Longitudinal speed of sound and shear modulus of crystals that contain cadmium

For 10 crystals that contain cadmium, the longitudinal speed of sound and shear modulus shown below come from calculations with PET-OMAD-S, run in UPET.

\begin{tabular}{lrrr}
\hline
crystal & structure & longitudinal speed of sound (km/s) & shear modulus (GPa) \\
\hline
ZnCd3P8 & C222 & 4.57 & 28 \\
MgCd7Te5Se3 & Cm & 3.29 & 13 \\
Cd4Hg2Se5S & P3m1 & 3.33 & 14 \\
Ca2Mg3CdSb4 & Cm & 4.07 & 25 \\
Cd5Se4S & R3m & 3.62 & 15 \\
Mg2Cd4Te3Se3 & P3m1 & 3.44 & 13 \\
Zn3CdO4 & P3m1 & 5.31 & 31 \\
Zn3CdHgTe5 & Cc & 3.32 & 18 \\
CdSnBiAs & R3m & 2.86 & 12 \\
Zn2Cd2TeSe3 & R3m & 3.71 & 19 \\
\hline
\end{tabular}

Zn3CdO4 tops the list for shear modulus with 31 GPa, while CdSnBiAs comes last with 12 GPa. By and large, the higher the longitudinal speed of sound, the higher the shear modulus. The tendency has exceptions, among them Mg2Cd4Te3Se3 and Zn3CdHgTe5. Although the longitudinal speed of sound of Mg2Cd4Te3Se3 is higher, at 3.44 km/s against 3.32 km/s, its shear modulus is lower: 13 GPa against 18 GPa. Among the 4 crystals that contain zinc, the mean shear modulus is 24 GPa. For all the others it is 15 GPa.